Table of minimum direct gaps for crystals that contain tellurium

For 8 crystals that contain tellurium, the minimum direct gaps were calculated with PBE using VASP. The values are given below. All structures were relaxed with PBEsol before these calculations were carried out. No calculation is needed for the mean atomic mass, which is fixed by the formula of each crystal.

| crystal | structure | mean atomic mass (u) | minimum direct gap (eV) |
|---|---|---|---|
| TaCu3Te4 | P-43m | 110.2 | 1.56 |
| MgZn3Te4 | P6_3mc | 91.4 | 1.48 |
| ZnTe | zinc blende | 96.5 | 1.36 |
| In2Te5 | I4/m | 123.9 | 0.87 |
| CdTe | P6_3mc | 120.0 | 0.80 |
| CdTe | P3_121 | 120.0 | 0.25 |
| Pb3Te2S | I4/mmm | 151.5 | 0.24 |
| BaHfTe3 | Pnma | 139.7 | 0.23 |

Mean atomic mass and minimum direct gap run roughly against each other: the crystals with a higher mean atomic mass mostly have a smaller minimum direct gap. An exception is found for In2Te5 and CdTe (P3_121): In2Te5 has the higher mean atomic mass of the two (123.9 u against 120.0 u), yet its minimum direct gap is larger (0.87 eV against 0.25 eV).